### Crystals that contain palladium: calculated formation energy, mean nearest-neighbour distance and density

In the table below are the formation energy, mean nearest-neighbour distance and density of 8 crystals that contain palladium. These values were not taken from elsewhere but calculated by us with PBEsol in VASP.

```
crystal,structure,formation energy (eV/atom),mean nearest-neighbour distance (Å),density (g/cm³)
Pd5Pt3,I4/mmm,-0.02,2.75,15.81
AuPd3,Pmm2,0.00,2.74,14.10
Nb2Pd,P4/nmm,-0.23,2.73,9.77
Li3PdPt6,Pm,-0.35,2.64,15.29
Pd3As2Se2,C2/m,-0.26,2.49,8.15
Fe3Co2Pd,P4/mmm,-0.01,2.45,9.26
Ba2Ca2MgPd3O8,P4/mmm,-1.77,2.13,5.50
NaPd2O3,R-3m,-0.84,2.08,5.40
```

In most cases, the crystals whose mean nearest-neighbour distance is larger are also those whose formation energy is higher. Against this trend, Nb2Pd combines a larger mean nearest-neighbour distance than Fe3Co2Pd (2.73 Å versus 2.45 Å) with a formation energy that is lower (-0.23 eV/atom versus -0.01 eV/atom). The formation energy ranges from -1.77 eV/atom for Ba2Ca2MgPd3O8 up to 0.00 eV/atom for AuPd3.